# Formation energy and mean nearest-neighbour distance of crystals that contain copper

Below are the calculated formation energy and mean nearest-neighbour distance of 8 crystals that contain copper. The calculations used PET-OMat-S as implemented in UPET. The mean atomic mass in the table comes from the formula of each crystal rather than from the calculations.

| crystal | formation energy (eV/atom) | mean atomic mass (u) | mean nearest-neighbour distance (Å) |
|---|---|---|---|
| CuAuSn4Pb4 (C2) | -0.01 | 156.4 | 2.8498 |
| Al12CuRu (Amm2) | -0.15 | 34.9 | 2.5772 |
| Cu5Sn (R32) | 0.02 | 72.7 | 2.6316 |
| NiCu2AuSn2 (I4mm) | -0.09 | 103.4 | 2.5891 |
| MnCu2SiS4 (Pmn2_1) | -0.52 | 42.3 | 2.2221 |
| NiCu (I4_1/amd) | 0.03 | 61.1 | 2.5069 |
| Co5CuAg6 (P3m1) | 0.27 | 83.8 | 2.6238 |
| CoCuRu2 (P-6m2) | 0.22 | 81.2 | 2.5488 |

Of all the entries, CuAuSn4Pb4 reaches the largest mean nearest-neighbour distance and MnCu2SiS4 the smallest, with 2.8498 Å and 2.2221 Å respectively. In most pairs of crystals, the one with the larger mean nearest-neighbour distance also has the higher mean atomic mass. A departure from this pattern is seen for Al12CuRu and NiCu. Their mean nearest-neighbour distances are 2.5772 Å and 2.5069 Å, so Al12CuRu has the larger mean nearest-neighbour distance, but the mean atomic masses are 34.9 u and 61.1 u, so the mean atomic mass of Al12CuRu is lower.